**The band gaps of crystals of space group Imm2**

This table gives the band gaps of 6 crystals of space group Imm2. The figures were calculated, using rev-vdW-DF2 within CP2K. The crystal structures had been relaxed beforehand with a different method, r2SCAN+D3(BJ). Unlike the other columns, the mean atomic mass is fixed by the formula and was not computed.

```
crystal    band gap (eV)  mean atomic mass (u)
Nb3MoS8             0.00                    53
WMo3S8              0.88                    61
NbMo3S8             0.00                    53
Ta3MoSe8            0.00                   106
WMo3Se2S6           0.70                    68
WMo3Te2S6           0.31                    77
```

Of the crystals in the table, 3 contain tungsten. Their band gap averages 0.63 eV, against 0.00 eV for the others. Knowing the mean atomic mass of a crystal here tells us little about its band gap.